# Oxygen vacancies, computed defect formation energy and gap between filled and empty levels

The table lists the defect formation energy and gap between filled and empty levels of 9 oxygen vacancies, calculated with PBEsol in VASP.

| crystal | crystal structure | defect | defect formation energy (eV) | gap between filled and empty levels (eV) |
|---|---|---|---|---|
| MgZn2O3 | Pmm2 | O vacancy (site 4 of 4), cell of 23 atoms | 4.9 | 1.0 |
| Ba3NbAlO7 | I4mm | O vacancy (site 5 of 5), cell of 23 atoms | 5.4 | 0.0 |
| Hf3SnO8 | Immm | O vacancy (site 1 of 3), cell of 23 atoms | 4.5 | 1.9 |
| MgZnO2 | P3m1 | O vacancy (site 5 of 6), cell of 47 atoms | 3.8 | 1.4 |
| TaAlPb2O6 | Pmm2 | O vacancy (site 4 of 5), cell of 39 atoms | 5.7 | 0.0 |
| SiCO4 | P2_1 | O vacancy (site 3 of 4), cell of 23 atoms | 4.9 | 5.3 |
| Si3SnO8 | Cmmm | O vacancy (next to 3 Si), cell of 23 atoms | 6.3 | 2.2 |
| BaTiB2O6 | R-3 | O vacancy, cell of 29 atoms | 6.0 | 1.1 |
| ZrHfSi2O8 | I-4 | O vacancy (site 1 of 2), cell of 23 atoms | 5.8 | 2.3 |

No trend links the defect formation energy to the gap between filled and empty levels among the listed crystals. Of all entries, the O vacancy in Si3SnO8 shows the highest defect formation energy (6.3 eV) and the O vacancy in MgZnO2 the lowest defect formation energy (3.8 eV).